# Point defects in crystals that contain antimony: maximum gap near the Fermi level and maximum atomic spin moment

Below are calculated values of maximum gap near the Fermi level and maximum atomic spin moment for 9 point defects in crystals that contain antimony. The calculations used r2SCAN+D3(BJ) in VASP 6.6.1.

```
crystal    crystal structure                              defect  max. gap near the Fermi level (eV)  max. spin moment of an atom (μB)
SbI3Cl8                  P-1          Se-doped, cell of 36 atoms                                0.73                              0.46
SbBr3                    R-3          Sn-doped, cell of 32 atoms                                1.71                              0.29
BiSbTeSe2                R3m                              25% Ti                                0.56                              0.85
SbSI                    Pnma  Sb-on-S antisite, cell of 24 atoms                                0.90                              0.16
Sb2S3                   Pnma          Ge-doped, cell of 40 atoms                                0.75                              0.24
SbI3                     R-3          Te-doped, cell of 32 atoms                                1.77                              0.43
SbSeI                   Pnma                            12.5% Te                                0.87                              0.40
Sb2Se3                  Pnma          Ti-doped, cell of 40 atoms                                0.38                              0.87
Sb2Te2Se                 R3m          Ti-doped, cell of 35 atoms                                0.41                              0.83
```

- Crystals with a larger maximum gap near the Fermi level mostly have a smaller maximum atomic spin moment. The tendency has exceptions.
- Compare Te-doped SbI3 with Ge-doped Sb2S3. The maximum gap near the Fermi level of Te-doped SbI3 is larger, at 1.77 eV versus 0.75 eV. Its maximum atomic spin moment, at 0.43 μB versus 0.24 μB, is larger all the same.
- Of all entries, Ti-doped Sb2Se3 shows the largest maximum atomic spin moment (0.87 μB). The smallest maximum atomic spin moment belongs to the Sb-on-S antisite in SbSI (0.16 μB).
- The 4 crystals that contain selenium have a mean maximum atomic spin moment of 0.74 μB. The others have a mean of 0.32 μB.